This table gives calculated values of the shear modulus and Debye temperature for 10 crystals that contain ruthenium. The calculations used PET-OMat-S as implemented in UPET 0.3.1.

```
crystal,shear modulus (GPa),elastic Debye temperature (K)
CoNiRuSi6 (I4mm),46,414.2
AlCoRu (Cmcm),60,392.2
ZrPtRuSi2 (I-4m2),85,400.9
Ru2SiGe (P2_1/m),88,433.7
Al3NiRhRu (P4mm),102,525.6
Al5Co4Ru (P4/mmm),105,579.5
CoNiRu (I4mm),112,478.7
NiRhRu2 (P3m1),118,451.7
FeRu (P4/mmm),131,496.0
CoRhRu (I4mm),144,502.2
```

Of the crystals in the table, Al5Co4Ru has the highest Debye temperature at 579.5 K, and AlCoRu has the lowest, at 392.2 K. There is a tendency for a higher Debye temperature to go with a higher shear modulus. One counterexample is Al3NiRhRu, whose Debye temperature of 525.6 K is higher than that of NiRhRu2 (451.7 K), although its shear modulus, 102 GPa, is lower than the 118 GPa of NiRhRu2. On average, the Debye temperature is 416.3 K for the 3 crystals that contain silicon and 489.4 K for the rest. Not all of these crystals have necessarily been made. Such calculations cannot tell which can be, and some exist only on paper.